A table of crystals that contain tin with their maximum zone-centre phonon frequency without LO shift, Debye temperature, Poisson's ratio and Young's modulus

For 10 crystals that contain tin, the table gives the maximum zone-centre phonon frequency without LO shift, Debye temperature, Poisson's ratio and Young's modulus. These are calculated values, obtained with PET-MAD-S 1.6+D3(BJ) in UPET.

| crystal | structure | max. phonon at Γ, no LO shift (cm⁻¹) | elastic Debye temperature (K) | Poisson's ratio | Young's modulus (GPa) |
|---|---|---|---|---|---|
| Si3Sn3N8 | P-6 | 972 | 515.9 | 0.284 | 173 |
| Si2SnN4 | Imma | 900 | 917.0 | 0.197 | 478 |
| HfSiSn2O8 | Cmmm | 829 | 614.0 | 0.277 | 312 |
| Mg2SiSnN4 | I-4 | 794 | 644.9 | 0.264 | 218 |
| Sn3N4 | P31c | 758 | 366.5 | 0.328 | 122 |
| Mg2GeSnN4 | Pc | 740 | 567.1 | 0.270 | 196 |
| CsRbSnF6 | P3m1 | 554 | 228.9 | 0.278 | 39 |
| Cs2SnF6 | Fm-3m | 552 | 244.2 | 0.129 | 42 |
| TiSnS4 | I-4 | 416 | 224.6 | 0.239 | 32 |
| CdAg2SnTe4 | I-42m | 178 | 134.8 | 0.394 | 28 |

If we compare two crystals, the one with the higher Young's modulus will in most cases also have the higher Debye temperature. HfSiSn2O8 and Mg2SiSnN4 go against the tendency. Although the Young's modulus of HfSiSn2O8 is higher (312 GPa versus 218 GPa), its Debye temperature is lower than that of Mg2SiSnN4 (614.0 K versus 644.9 K). If we take the 4 crystals that contain silicon, their Debye temperature averages 673.0 K. For the rest of the table the average is 294.4 K.

Whether all of these crystals can be made is not something these calculations reveal. Some exist only on paper.